**Films that contain sulfur: computed net spin moment per atom and mean nearest-neighbour distance**

Here are 10 films that contain sulfur. For each one we give the net spin moment per atom and mean nearest-neighbour distance, calculated with PBEsol in VASP.

| crystal | crystal structure | film | net moment per atom (μB) | mean nearest-neighbour distance (Å) |
|---|---|---|---|---|
| CsTmS2(11-20) | R-3m | 4.0 Å | 0.5 | 2.794 |
| Ce2TeS(001) | – | 12 Å, S at the surface | 0.6 | 2.924 |
| NaGdSeS(11-20) | R3m | 6.1 Å | 1.8 | 2.725 |
| KMnCuS2(100) | I-4m2 | 3.9 Å | 1.0 | 2.418 |
| Mn3Fe2S5(001) | – | 12 Å, Fe at the surface | 1.9 | 2.360 |
| GdYS2(001) | – | 11 Å, Gd at the surface | 1.7 | 2.696 |
| Mo3Si3S2O10(100) | – | 10 Å, S at the surface | 0.0 | 1.863 |
| Sr2EuS3(001) | – | 9 Å, Sr at the surface | 1.2 | 2.857 |
| NaPrS2(11-20) | R-3m | 6.1 Å | 0.5 | 2.733 |
| Cr2SO3(100) | – | 9 Å, S at the surface | 0.7 | 1.891 |

The net spin moment per atom spans a range from 0.0 μB for Mo3Si3S2O10(100) to 1.9 μB for Mn3Fe2S5(001). Knowing the net spin moment per atom of a crystal in this table does not tell you much about its mean nearest-neighbour distance.